Here we turn to 10 crystals of space group P4/mmm that contain nitrogen. Their volume per atom and formation energy, as calculated with PET-MAD-S 1.6 in UPET 0.3.1, are listed in the table that follows. The mean atomic mass in the table is not a result of the calculations but follows directly from the formula.

| crystal | volume per atom (Å³) | formation energy (eV/atom) | mean atomic mass (u) |
|---|---|---|---|
| ScAlN2 | 9.96 | −1.673 | 24.99 |
| Hf2SN | 14.27 | −1.291 | 100.76 |
| ScGaN2 | 10.51 | −1.143 | 35.67 |
| ScInN2 | 11.98 | −1.049 | 46.95 |
| LuGaN2 | 11.56 | −1.041 | 68.18 |
| NbMoN2 | 10.49 | −0.630 | 54.22 |
| Ga5InN6 | 10.00 | −0.113 | 45.62 |
| ScBN2 | 9.37 | −0.096 | 20.95 |
| CsCd4AsN2 | 22.37 | 0.207 | 85.69 |
| In2PN | 16.82 | 0.301 | 68.66 |

- In most cases, a crystal with a larger volume per atom also has a higher mean atomic mass, though this should be read as a tendency rather than a strict rule.
- Looking closely, ScGaN2 and NbMoN2 do not fit the pattern. The volume per atom is 10.51 Å³ for ScGaN2 and 10.49 Å³ for NbMoN2, while the mean atomic mass is 35.67 u for ScGaN2 and 54.22 u for NbMoN2, so the mean atomic mass of ScGaN2 is lower.
- In the series ScBN2 9.37 Å³, ScAlN2 9.96 Å³, ScGaN2 10.51 Å³, ScInN2 11.98 Å³, only one element changes, moving down a group of the periodic table, and the volume per atom rises at every step.